## Results for crystals of four elements: bulk modulus, band gap and longitudinal speed of sound

We calculated bulk modulus, band gap and longitudinal speed of sound for 13 crystals of four elements with LDA in SIESTA, and the results are collected in the table below.

| crystal | structure | bulk modulus (GPa) | band gap (eV) | longitudinal speed of sound (km/s) |
|---|---|---|---|---|
| ZrMoCN | R3m | 310 | 0.000 | 8.2 |
| Sr2TiNbO6 | P4/mmm | 203 | 0.000 | 7.9 |
| Sr2TiIrO6 | P4/mmm | 214 | 0.000 | 7.0 |
| SrNb2PbO6 | Fm-3m | 211 | 0.000 | 6.4 |
| BaCaLi2H6 | Fm-3m | 50 | 1.538 | 6.2 |
| ScTaPb2O6 | P4/mmm | 190 | 1.814 | 5.7 |
| Mg2SiGeAs4 | I-4 | 61 | 1.068 | 5.0 |
| LiMgPtSn | F-43m | 104 | 0.000 | 4.4 |
| BaSrW2O8 | I-4 | 78 | 4.335 | 4.2 |
| CsZn4AsP2 | P4/mmm | 50 | 0.285 | 4.1 |
| Cs2CdPbF6 | Fm-3m | 68 | 3.596 | 4.0 |
| LiAl2AgTe4 | I-4 | 42 | 1.960 | 3.6 |
| SnPb2TeSe2 | I4/mmm | 55 | 0.000 | 3.5 |

Of all the crystals listed, ZrMoCN has the highest bulk modulus (310 GPa) and LiAl2AgTe4 the lowest (42 GPa). Sorting by longitudinal speed of sound mostly sorts by bulk modulus as well: crystals with a higher longitudinal speed of sound generally show a higher bulk modulus. Compare BaCaLi2H6 with BaSrW2O8: BaCaLi2H6 has the higher longitudinal speed of sound, 6.2 km/s against 4.2 km/s, and still its bulk modulus is lower, 50 GPa against 78 GPa. If we split the table, the 5 crystals that contain oxygen come to 179 GPa on average for bulk modulus, and the remaining ones to 92 GPa.

Whether all of these crystals can be made is not something these calculations reveal, and some of them have only been described on paper.